Calculated shear moduli for crystals that contain zinc

For 18 crystals that contain zinc, the shear moduli were calculated with PET-OMAD-S using UPET. The values are given below. The mean atomic mass in the table is not a result of the calculations but follows directly from the formula.

\begin{tabular}{lrrr}
\hline
crystal & structure & mean atomic mass (u) & shear modulus (GPa) \\
\hline
La6MgZn & P4/mmm & 115.39 & 12 \\
HgZnTe2 & P-4m2 & 130.29 & 16 \\
ZnHg5SeS5 & P2 & 108.97 & 17 \\
ZnCd2TeS2 & P3m1 & 80.32 & 18 \\
Zn3HgTe2S2 & P3m1 & 89.51 & 19 \\
MgZn2Se2S & I-4m2 & 57.51 & 22 \\
NaZn3 & Cu3Au type & 54.78 & 23 \\
ZnHgS2 & P-4m2 & 82.52 & 23 \\
V2ZnCdO7 & C2 & 35.61 & 24 \\
Zn6Te5S & P31m & 88.53 & 24 \\
Zn4Te3S & Cc & 84.55 & 25 \\
Lu2Zn3In3 & Pmm2 & 111.32 & 26 \\
LaZn3Si2 & P6/mmm & 65.20 & 27 \\
Zn2Be2Te3S & Cm & 70.46 & 33 \\
Zn3MoN4 & P2\_1 & 43.51 & 50 \\
Ca2ZnWO6 & Fm-3m & 42.54 & 51 \\
HfZnN2 & I4\_1/amd & 67.97 & 103 \\
Mg3ZnO4 & P4/mmm & 25.29 & 113 \\
\hline
\end{tabular}

In terms of shear modulus, Mg3ZnO4 comes out on top with 113 GPa, and La6MgZn at the bottom with 12 GPa. Where a crystal has a higher mean atomic mass than another, its shear modulus is in most cases lower. Exceptions exist, such as Lu2Zn3In3 compared with ZnCd2TeS2. The mean atomic mass of Lu2Zn3In3 (111.32 u) is higher than that of ZnCd2TeS2 (80.32 u), but its shear modulus (26 GPa) is higher than 18 GPa. The 3 crystals that contain oxygen have a mean shear modulus of 63 GPa. For the remaining crystals it is 29 GPa.